**Values of effective electron mass and density obtained for crystals that contain hafnium**

Calculations with PBEsol in VASP gave the effective electron mass and density of 12 crystals that contain hafnium, which are collected in the table below.

```
crystal              electron mass (mₑ)  density (g/cm³)
SrHfAl2O6 (I-42m)                 1.157              6.9
HfNF (half-Heusler)               1.037             10.6
Hf2SiGeO8 (P-1)                   0.734              7.8
SrCaHf2O6 (P4/mmm)                0.476              7.1
Hf2GeSnO8 (Cm)                    0.458              6.9
BaMgZrHfO6 (Pmmm)                 0.382              6.3
Hf2Zn2GeO8 (C2/m)                 0.380              7.4
Mg4HfN4 (P-43m)                   0.376              4.7
Ca2HfSnO6 (Pmm2)                  0.374              5.9
Ca2HfSnO6 (P4/mmm)                0.320              5.9
Ba2HfGeO6 (P4/mmm)                0.304              7.9
ZrHfPb2O6 (I4/m)                  0.296              9.4
```

Of the crystals in the table, HfNF had the highest density, at 10.6 g/cm³, and Mg4HfN4 the lowest, at 4.7 g/cm³. The density and the effective electron mass did not appear to be related in any clear way for these crystals. The effective electron mass of Hf2SiGeO8 was 0.734 mₑ and that of Ba2HfGeO6 was 0.304 mₑ, a clear difference, while their density was nearly equal at 7.8 g/cm³ and 7.9 g/cm³.

Not all of these crystals were necessarily accessible in practice. The calculations did not address this, and some structures were purely hypothetical.